**Calculated band gaps of crystals of space group Pm**

What follows is a table of band gaps for 13 crystals of space group Pm, computed with the unnamed code at the r2SCAN+rVV10 level. The calculations start from crystal structures that had previously been relaxed with rVV10. The column with the mean atomic mass is taken from the formula of each crystal rather than from the calculations.

| crystal | band gap (eV) | mean atomic mass (u) |
|---|---|---|
| PtMoSeS3 | 0.0 | 78 |
| ZrPtAs2Br2 | 0.0 | 99 |
| ZrPtSb2Br2 | 0.0 | 115 |
| ZrPtP2Br2 | 0.0 | 85 |
| SnPb3TeSe3 | 0.3 | 138 |
| Sn2Pb6Te3Se5 | 0.5 | 141 |
| Pt2Sn2Se5S3 | 0.6 | 93 |
| Ge6Sn2Te3Se5 | 0.7 | 91 |
| Sn4Te2SeS | 0.7 | 105 |
| Pb4Te2SeS | 0.8 | 149 |
| Ge4Te2SeS | 0.9 | 82 |
| Cr3WO12 | 1.3 | 33 |
| Bi4Se3S3 | 1.3 | 117 |

The mean atomic mass hardly separates ZrPtSb2Br2 (115 u) from Bi4Se3S3 (117 u), while the band gap does: 0.0 eV against 1.3 eV. There is no evident connection between the mean atomic mass and the band gap of the crystals listed here. Averaged over the 3 crystals that contain bromine, the band gap is 0.0 eV. For the remaining crystals the mean is 0.7 eV.